This table covers 13 crystals of space group Pm. For each of them it gives the density, bulk modulus and transverse speed of sound. The values come from PET-OMAD-S calculations run in UPET. The results do not establish that all of these crystals can be made. Several may exist only on paper.

```
crystal      density (g/cm³)  bulk modulus (GPa)  transverse speed of sound (km/s)
Mg3CdTe4                 4.3               36.58                              1.65
Pb6Te2Se3S               8.3               46.70                              1.66
Sn6Te2Se3S               6.3               45.95                              1.90
Cu4Bi3SbS8               6.3               58.24                              1.96
AlIn5Sb4As2              5.5               45.93                              2.01
Ge6Te2Se3S               5.8               42.40                              2.04
GaIn3SbAs3               5.6               50.23                              2.05
MgZn8CdSe10              5.2               58.72                              2.17
Si3SnPbC3                5.9               91.72                              2.18
Hf5Pt3Si8               11.1              147.24                              2.24
Pd4SiGe3                 9.0              140.95                              2.35
Zr3Si2GeN8               4.5              103.88                              2.79
Si7Pb                    3.8               73.76                              3.30
```

In most pairs of crystals, the one with the higher transverse speed of sound also has the higher bulk modulus. Ge6Te2Se3S does not fit this pattern when set beside Pb6Te2Se3S. Its transverse speed of sound is higher, 2.04 km/s against 1.66 km/s. Its bulk modulus is lower, 42.40 GPa against 46.70 GPa. The 5 crystals that contain silicon have a mean transverse speed of sound of 2.57 km/s. The others have a mean of 1.93 km/s.